### Maximum atomic spin moment and maximum gap near the Fermi level of point defects in crystals that contain silicon

This entry holds the maximum atomic spin moment and maximum gap near the Fermi level of 6 point defects in crystals that contain silicon, as calculated with PBE0 in the unnamed plane-wave code. Before these calculations, all structures were relaxed with PBEsol.

```
crystal	crystal structure	defect	max. spin moment of an atom (μB)	max. gap near the Fermi level (eV)
Si3N4	I-43d	8.33% Al	0.07	5.26
SiO2	P3_221	Al-doped, cell of 54 atoms	0.22	6.82
Si3Ge3N8	C2	Ge vacancy (site 2 of 2), cell of 27 atoms	0.52	2.05
Sc2TiSiO7	Cm	Cu interstitial, cell of 34 atoms	0.59	3.10
HfSi4GeN8	Pm	Si vacancy (site 2 of 4), cell of 41 atoms	0.91	1.83
Si2GeSnO8	C2	Fe-doped, cell of 48 atoms	3.09	3.09
```

Fe-doped Si2GeSnO8 has the largest maximum atomic spin moment here, at 3.09 μB, and Si3N4 with 8.33% Al the smallest, at 0.07 μB. On the whole, the maximum atomic spin moment falls as the maximum gap near the Fermi level rises: where the maximum gap near the Fermi level is larger, the maximum atomic spin moment is mostly smaller. The tendency does not hold for Al-doped SiO2 and Si3N4 with 8.33% Al. Although Al-doped SiO2 has the larger maximum gap near the Fermi level, 6.82 eV compared with 5.26 eV, its maximum atomic spin moment of 0.22 μB is larger than the 0.07 μB of Si3N4 with 8.33% Al. Among the 3 crystals that contain germanium, the mean maximum atomic spin moment is 1.51 μB, compared with 0.29 μB for the remaining ones.